Collected here are 7 point defects in crystals that contain bismuth together with their gap between filled and empty levels and maximum atomic spin moment, as calculated in Quantum ESPRESSO with PBE+D3(BJ).

| crystal | crystal structure | defect | gap between filled and empty levels (eV) | max. spin moment of an atom (μB) |
|---|---|---|---|---|
| Bi2SbTe3 | P3m1 | Bi vacancy (site 3 of 4), cell of 35 atoms | 0.00 | 0.09 |
| BiF5 | I4/m | Bi vacancy, cell of 23 atoms | 0.04 | 0.15 |
| BiSBr | Pnma | Ge-doped, cell of 24 atoms | 0.23 | 0.16 |
| BiSbTe2S | Cm | Bi vacancy (next to 3 S and 3 Te), cell of 29 atoms | 0.00 | 0.18 |
| BiSeI | Pnma | Bi vacancy, cell of 23 atoms | 0.00 | 0.23 |
| BiSCl | Pnma | S-on-Cl antisite, cell of 24 atoms | 0.20 | 0.53 |
| Cu3BiSe2ClO8 | Pmmn | Cu-on-Se antisite, cell of 30 atoms | 0.00 | 0.58 |

For these crystals, there is no evident connection between the gap between filled and empty levels and the maximum atomic spin moment. At 0.58 μB, the maximum atomic spin moment of the Cu-on-Se antisite in Cu3BiSe2ClO8 is the largest in the table. At the other end stands the Bi vacancy in Bi2SbTe3, whose maximum atomic spin moment of 0.09 μB is the smallest.